Here we have 12 crystals that contain copper. For each one the table gives the transverse speed of sound, elastic constant C44 and longitudinal speed of sound. These are calculated values, from PBEsol runs in VASP 6.6.1.

```
crystal        structure  transverse speed of sound (km/s)  C44 (GPa)  longitudinal speed of sound (km/s)
Al3Cu             P4/mmm                             3.603      46.12                                 6.4
MgCuP             P4/nmm                             3.272      60.19                                 6.1
NiCuSi      half-Heusler                             1.745      20.14                                 5.4
Cu5Ag             P4/mmm                             2.265      82.94                                 4.8
CoCuSn2            P-3m1                             2.341      70.66                                 4.5
InCu4Au            F-43m                             1.930      51.79                                 4.2
NaCuSe            P4/nmm                             2.129      21.67                                 3.9
K3Cu3P2             R-3m                             2.027      16.92                                 3.8
InCuTe2            I-42d                             1.851      28.51                                 3.6
Cu2Ag2TeSe          P4mm                             1.236       7.06                                 3.5
NbCu3Te3Se           R3m                             1.952      24.01                                 3.3
In2Cu          CdI2 type                             1.426      22.97                                 3.2
```

For Al3Cu the longitudinal speed of sound is 6.4 km/s. No crystal in the table goes above that. For In2Cu it is 3.2 km/s, and none goes below. The longitudinal speed of sound and the transverse speed of sound tend to rise together in this table. A crystal with a higher longitudinal speed of sound will most often have a higher transverse speed of sound. A few may break the pattern. Not every pair follows the trend. For NiCuSi the longitudinal speed of sound is 5.4 km/s and the transverse speed of sound is 1.745 km/s. For NaCuSe they are 3.9 km/s and 2.129 km/s. So NiCuSi has the higher longitudinal speed of sound, but its transverse speed of sound is lower. InCu4Au and K3Cu3P2 likewise go against the tendency. With 4.2 km/s, InCu4Au has a higher longitudinal speed of sound than K3Cu3P2, which has 3.8 km/s. But the transverse speed of sound of InCu4Au is lower: 1.930 km/s, compared with 2.027 km/s for K3Cu3P2. Look at the 3 crystals that contain tellurium. On average their longitudinal speed of sound is 3.5 km/s. For all the others it is 4.7 km/s.